Computed electron affinity, mean nearest-neighbour distance and minimum direct gap for films with (11-20) faces

What follows is a set of 8 films with (11-20) faces, with the electron affinity, mean nearest-neighbour distance and minimum direct gap of each worked out by calculation with r2SCAN in the unnamed code.

\begin{tabular}{lrrrrr}
\hline
crystal & crystal structure & film & electron affinity (eV) & mean nearest-neighbour distance (Å) & minimum direct gap (eV) \\
\hline
BN(11-20) & wurtzite & 5.1 Å & 2.3 & 1.46 & 4.6 \\
MgO(11-20) & wurtzite & 5.0 Å & 2.2 & 1.92 & 3.4 \\
InN(11-20) & wurtzite & 7.2 Å & 4.8 & 2.10 & 0.8 \\
La2O3(11-20) & P-3m1 & 7.8 Å & 0.9 & 2.31 & 3.3 \\
GaAs(11-20) & wurtzite & 12.0 Å & 3.8 & 2.43 & 1.6 \\
Al3SbAs2(11-20) & P3m1 & 8.3 Å & 4.1 & 2.47 & 1.5 \\
GaSb(11-20) & wurtzite & 12.8 Å & 3.9 & 2.63 & 1.2 \\
GaInSb2(11-20) & P3m1 & 4.5 Å & 3.7 & 2.65 & 1.6 \\
\hline
\end{tabular}

As a loose trend, the electron affinity is smaller in those crystals whose minimum direct gap is larger. One pair that breaks the pattern is BN(11-20) and La2O3(11-20). Although BN(11-20) has a larger minimum direct gap (4.6 eV, compared with 3.3 eV for La2O3(11-20)), its electron affinity is larger (2.3 eV, compared with 0.9 eV). No crystal in the table has a minimum direct gap above that of BN(11-20), which comes to 4.6 eV, and none falls below that of InN(11-20), at 0.8 eV. Those 3 crystals that contain antimony come out at 1.4 eV for the mean minimum direct gap, and the remaining crystals at 2.7 eV.